Calculated density and volume per atom of crystals that contain oxygen

For 12 crystals that contain oxygen, the density and volume per atom come from calculations with MACE-MPA-0+D3(BJ) in MACE. The table collects them. The formula alone gives the mean atomic mass. No calculation was needed for it.

| crystal | structure | density (g/cm³) | volume per atom (Å³) | mean atomic mass (u) |
|---|---|---|---|---|
| MgZrAl2O6 | P4/mmm | 4.625 | 9.531 | 26.55 |
| Li8HfO6 | R-3 | 4.189 | 8.721 | 22.00 |
| SrTi2PbO6 | P4/mmm | 6.626 | 12.194 | 48.65 |
| Sr3P2O8 | R-3m | 4.488 | 12.888 | 34.83 |
| Zn2SO4 | P2/c | 3.743 | 14.374 | 32.40 |
| SrCaO2 | R-3m | 4.312 | 15.373 | 39.92 |
| Hf2SiGeO8 | P-4m2 | 3.335 | 24.304 | 48.81 |
| Hg2TeO4 | P2/c | 7.061 | 19.915 | 84.68 |
| LaY3I4O4 | I4mm | 5.582 | 24.226 | 81.44 |
| BPO4 | I-4 | 2.761 | 10.604 | 17.63 |
| Mg3ZnO4 | P4/mmm | 4.416 | 9.508 | 25.29 |
| Ba3Ti2SnO9 | Cmmm | 6.407 | 13.311 | 51.36 |

Crystals with a larger volume per atom mostly have a higher mean atomic mass as well. Compare Zn2SO4 with SrTi2PbO6. The volume per atom is 14.374 Å³ for Zn2SO4 and 12.194 Å³ for SrTi2PbO6. The mean atomic mass is 32.40 u for Zn2SO4 and 48.65 u for SrTi2PbO6, so it is lower for the crystal with the larger volume per atom. Hf2SiGeO8 and LaY3I4O4 have nearly the same volume per atom, 24.304 Å³ and 24.226 Å³. Their mean atomic masses differ clearly, with 48.81 u against 81.44 u.